## Crystals of three elements compared by net spin moments per atom

None of the values below were measured. The net spin moments per atom of these 10 crystals of three elements were calculated with PBE in CP2K. These values rest on structures that had already been relaxed with a different method, PBEsol. Of all the numbers in the table, only the mean atomic mass is fixed by the formula instead of calculated.

\begin{tabular}{lrrr}
\hline
crystal & structure & mean atomic mass (u) & net moment per atom (μB) \\
\hline
Hf3VO8 & Cmmm & 60 & 0.08 \\
LaCeCl6 & P-6 & 61 & 0.12 \\
CeNi2As2 & I4/mmm & 81 & 0.20 \\
TiTa3Co8 & P-4m2 & 89 & 0.22 \\
MgGa6Co6 & P6/mmm & 61 & 0.30 \\
NbVO4 & P-42\_1m & 35 & 0.33 \\
LiVF4 & I4\_1/a & 22 & 0.33 \\
TiMnO4 & Pmn2\_1 & 28 & 0.50 \\
MnAl3Ni4 & Im-3m & 46 & 0.51 \\
FeRu2Pb & Heusler & 116 & 1.05 \\
\hline
\end{tabular}

Knowing the mean atomic mass of a crystal here says little about its net spin moment per atom. FeRu2Pb tops the list for net spin moment per atom with 1.05 μB, while Hf3VO8 comes last with 0.08 μB.